# Reading a table of band gap on the k-point mesh and net spin moment per atom for crystals of space group C2 that contain oxygen

We calculated the band gap on the k-point mesh and net spin moment per atom of 13 crystals of space group C2 that contain oxygen with r2SCAN, running the calculations in VASP. The table gathers the results. The structures used here were relaxed beforehand with PBE+U, another method. Gaps under 0.1 eV are given as zero.

| crystal | gap on the k-point mesh (eV) | net moment per atom (μB) |
|---|---|---|
| SrNi2Bi2O7 | 1.3 | 0.0 |
| CaCo3Ge4O12 | 1.1 | 0.5 |
| MnGa2As3O12 | 1.1 | 0.2 |
| Mn9Zn2CdO16 | 1.0 | 0.2 |
| V2Cr2O5F7 | 0.9 | 0.3 |
| Li5CrSi2O8 | 0.7 | 0.2 |
| FeCoAs2O8 | 0.6 | 0.0 |
| Mg3V8CoO16 | 0.3 | 0.1 |
| Sr4Fe9O17 | 0.0 | 0.2 |
| Fe5SbO8 | 0.0 | 0.0 |
| Sr4Mn9O17 | 0.0 | 1.2 |
| Li5Ni5Cu2O12 | 0.0 | 0.3 |
| Sr3Ta2CoO9 | 0.0 | 0.2 |

Knowing the net spin moment per atom of a crystal in this table tells you little about its band gap on the k-point mesh.